## Worked example: maximum zone-centre phonon frequency without LO shift, Poisson's ratio and elastic constant C12 of crystals that contain rhenium

The table holds calculated maximum zone-centre phonon frequency without LO shift, Poisson's ratio and elastic constant C12 for 8 crystals that contain rhenium. The method was PBEsol, and the program was Quantum ESPRESSO 7.5.

```
crystal            max. phonon at Γ, no LO shift (cm⁻¹)  Poisson's ratio  C12 (GPa)
TiRe (CsCl type)                                    279            0.344      179.6
LiRePb2O6 (Fm-3m)                                   821            0.327       89.7
ReSi (P2_13)                                        449            0.326      230.4
ReW (CsCl type)                                      93            0.320      284.3
TaRe2 (CdI2 type)                                   196            0.309      240.4
NaReO4 (I4_1/a)                                     975            0.297       11.6
VRe (CsCl type)                                     225            0.290      191.7
ReTeS (F-43m)                                       445            0.263       54.4
```

- Of all the crystals, ReW has the highest elastic constant C12. It is 284.3 GPa. At the other end stands NaReO4, with 11.6 GPa.
- There is a trend. A higher elastic constant C12 tends to go with a lower maximum zone-centre phonon frequency without LO shift.
- ReSi has a higher elastic constant C12 than TiRe (230.4 GPa against 179.6 GPa). Yet its maximum zone-centre phonon frequency without LO shift is higher: 449 cm⁻¹ against 279 cm⁻¹.